The numbers below are calculated, not measured. They give lattice parameter a and birefringence for 6 crystals of space group R3m that contain oxygen, from PBEsol runs in the unnamed plane-wave code.

```
crystal      a (Å)  birefringence, extraordinary less ordinary index
AlSbO3       5.372                                            -0.145
ScSbO3       5.821                                            -0.128
KLiNb2O6     5.587                                            -0.123
KNbO3        5.658                                            -0.090
PbZrO3       5.869                                            -0.061
MgZn3SiSnO8  5.925                                             0.023
```

MgZn3SiSnO8 has the highest birefringence, at 0.023. AlSbO3 has the lowest, at -0.145. If you sort by birefringence, the lattice parameter a mostly rises along with it. A higher birefringence tends to mean a larger lattice parameter a. The trend breaks for KLiNb2O6 and ScSbO3. Their birefringences are -0.123 and -0.128, their lattice parameters a 5.587 Å and 5.821 Å. So KLiNb2O6 has the higher birefringence but a smaller lattice parameter a.